### Band gap and mean nearest-neighbour distance across a set of films that contain oxygen

Using VASP with PBE, the band gap and mean nearest-neighbour distance were calculated for 9 films that contain oxygen, and the results are gathered in the table.

| crystal | crystal structure | film | band gap (eV) | mean nearest-neighbour distance (Å) |
|---|---|---|---|---|
| Zn2CdO3(110) | – | 10 Å, Cd at the surface | 0.38 | 2.0131 |
| ZnSnO3(001) | C2/m | 7.7 Å | 1.66 | 1.9773 |
| Ga2CO(11-20) | P3m1 | 8.3 Å | 0.00 | 1.9457 |
| HfTiO4(100) | Pmma | 5.9 Å | 2.29 | 1.9187 |
| AlGaO3(11-20) | R3c | 9.9 Å | 2.13 | 1.8695 |
| TiO2(100) | P4_2/mnm | 9.3 Å | 2.40 | 1.8558 |
| MgTi2O5(001) | Cmcm | 5.1 Å | 2.72 | 1.8248 |
| Zn3Be9Se2O10(010) | – | 10 Å, Se at the surface | 0.00 | 1.7230 |
| Ag2SO4(001) | Fddd | 15.3 Å | 1.24 | 1.7228 |

The mean nearest-neighbour distance spans from 1.7228 Å for Ag2SO4(001) up to 2.0131 Å for Zn2CdO3(110). No obvious connection between the band gap and the mean nearest-neighbour distance emerges from these values.